The volume per atom and density of 7 crystals that contain gold were computed in VASP 6.6.1 at the SCAN level and are listed here.

| crystal | structure | volume per atom (Å³) | density (g/cm³) |
|---|---|---|---|
| ScAuSe2 | R-3m | 25.98 | 6.4 |
| NbAu3Se4 | P-43m | 26.51 | 7.8 |
| Y2MgAu2Sn | P3m1 | 23.01 | 8.6 |
| SrAuO2 | P4/mmm | 15.04 | 8.7 |
| Hf2InAuO6 | P4/mmm | 12.94 | 9.8 |
| ScAu | CsCl type | 18.96 | 10.6 |
| AgAu | P4/mmm | 16.93 | 14.9 |

The volume per atom ranges from 12.94 Å³ for Hf2InAuO6 to 26.51 Å³ for NbAu3Se4. As the volume per atom increases, the density mostly decreases. The tendency fails for ScAu and SrAuO2. Although ScAu has the larger volume per atom, 18.96 Å³ against 15.04 Å³, its density of 10.6 g/cm³ is higher than the 8.7 g/cm³ of SrAuO2. The higher density of ScAu comes from heavier atoms. Its mean atomic mass is 120.96 u, compared with 79.15 u for SrAuO2. This more than compensates for its larger volume per atom, because density is mass over volume per atom. Likewise, the volume per atom of AgAu is larger than that of Hf2InAuO6, 16.93 Å³ against 12.94 Å³, yet the density of AgAu is higher, 14.9 g/cm³ against 9.8 g/cm³. Although AgAu has more volume per atom than Hf2InAuO6, it is the denser of the two. Its atoms are heavier on average, 152.42 u against 76.48 u. Density equals mean atomic mass divided by volume per atom, and here the mass difference dominates.